In the table I have put together the maximum gap near the Fermi level and defect formation energy of 7 point defects in crystals that contain carbon. I calculated every value myself in VASP at the PBEsol level.

```
crystal   crystal structure                                                                                              defect  max. gap near the Fermi level (eV)  defect formation energy (eV)
SiC                  Cmc2_1                          Si interstitial, +2% biaxial strain in the (11-20) plane, cell of 33 atoms                                 0.2                           8.9
SnC             zinc blende                                                                  C-on-Sn antisite, cell of 32 atoms                                 0.4                           5.1
TiSi5C6                P3m1                                                           C vacancy (site 5 of 6), cell of 47 atoms                                 0.7                           3.4
TiSiC2                  R3m  Si-on-C antisite (next to 1 Si and 3 Ti), −1% biaxial strain in the (0001) plane, cell of 64 atoms                                 0.8                           3.1
MgH4C4O4                 C2                                                                    H interstitial, cell of 27 atoms                                 3.7                           2.1
B2CS                    R3m                                                                   S-on-C antisite, cell of 28 atoms                                 0.9                           1.4
LiC                    Immm                           H interstitial, −1.2% biaxial strain in the (001) plane, cell of 33 atoms                                 2.2                           1.1
```

- The defect formation energy and the maximum gap near the Fermi level mostly move in opposite directions: when the defect formation energy is higher, the maximum gap near the Fermi level is usually smaller.
- For the H interstitial in MgH4C4O4 and the S-on-C antisite in B2CS, the relation is reversed. The defect formation energy of the H interstitial in MgH4C4O4 is higher (2.1 eV against 1.4 eV), but its maximum gap near the Fermi level is larger (3.7 eV against 0.9 eV).
- Of all the crystals in the table, the H interstitial in MgH4C4O4 has the largest maximum gap near the Fermi level (3.7 eV) and the Si interstitial in SiC the smallest (0.2 eV).

The defect energies are for neutral defects, with atoms taken from or added to the pure elements.